Results: maximum atomic spin moment and maximum gap near the Fermi level for point defects in crystals that contain oxygen

For 19 point defects in crystals that contain oxygen I calculated the maximum atomic spin moment and maximum gap near the Fermi level with LDA, using CP2K. The results are in the table. Structure relaxation was done earlier, with PBEsol.

| crystal | crystal structure | defect | max. spin moment of an atom (μB) | max. gap near the Fermi level (eV) |
|---|---|---|---|---|
| TiO2 | Imma | Ti vacancy, +3% biaxial strain in the (100) plane, cell of 29 atoms | 0.0 | 2.6 |
| YScSi2O7 | C2 | Si vacancy, cell of 32 atoms | 0.0 | 3.7 |
| Al3GaO6 | R3 | Cd-doped, cell of 40 atoms | 0.1 | 4.0 |
| Y3AlO6 | R3 | Zn-doped, cell of 40 atoms | 0.1 | 4.2 |
| GeC3O8 | C2 | Ga-doped, cell of 24 atoms | 0.2 | 4.2 |
| MgZnO2 | R-3m | Mg vacancy, −1.5% biaxial strain in the (0001) plane, cell of 27 atoms | 0.2 | 2.7 |
| Na2H6SeSO10 | P1 | Na vacancy (site 1 of 2), cell of 39 atoms | 0.2 | 3.9 |
| MgNiO3 | R-3 | Mg-on-Ni antisite, cell of 40 atoms | 0.2 | 0.9 |
| La2SO2 | P-3m1 | H interstitial, cell of 31 atoms | 0.4 | 2.1 |
| La2Ti2O7 | Cmc2_1 | In-doped, cell of 44 atoms | 0.5 | 2.5 |
| ScAl2InO6 | R3 | In vacancy, cell of 39 atoms | 0.5 | 3.2 |
| MgZnGeO4 | Imma | N-doped, cell of 28 atoms | 0.6 | 1.0 |
| Ga3InCd2O8 | R-3m | N-doped, cell of 28 atoms | 0.7 | 0.7 |
| Sc2O3 | P-3m1 | 16.7% N | 0.8 | 2.6 |
| VTlO3 | Pbcm | H-doped, cell of 40 atoms | 0.9 | 2.2 |
| MgCr2O4 | I4_1/amd | O vacancy, cell of 27 atoms | 3.1 | 0.7 |
| FeBO3 | R-3c | B-on-Fe antisite, cell of 40 atoms | 4.0 | 0.8 |
| MnO | R-3m | Mn vacancy, −3.6% biaxial strain in the (0001) plane, cell of 27 atoms | 4.5 | 0.7 |
| Mg3MnO4 | C2/m | O vacancy (next to 5 Mg and 1 Mn), cell of 31 atoms | 4.7 | 0.8 |

On the whole, the maximum gap near the Fermi level is smaller where the maximum atomic spin moment is larger. One pair that does not fit is Sc2O3 with 16.7% N (maximum atomic spin moment 0.8 μB, maximum gap near the Fermi level 2.6 eV) and the Mg-on-Ni antisite in MgNiO3 (maximum atomic spin moment 0.2 μB, maximum gap near the Fermi level 0.9 eV). The maximum atomic spin moment of Sc2O3 with 16.7% N is larger, and still its maximum gap near the Fermi level is larger. Ga-doped GeC3O8 and the Ti vacancy in TiO2 also go against the trend: Ga-doped GeC3O8 has the larger maximum atomic spin moment (0.2 μB against 0.0 μB), yet its maximum gap near the Fermi level is larger, 4.2 eV against 2.6 eV for the Ti vacancy in TiO2.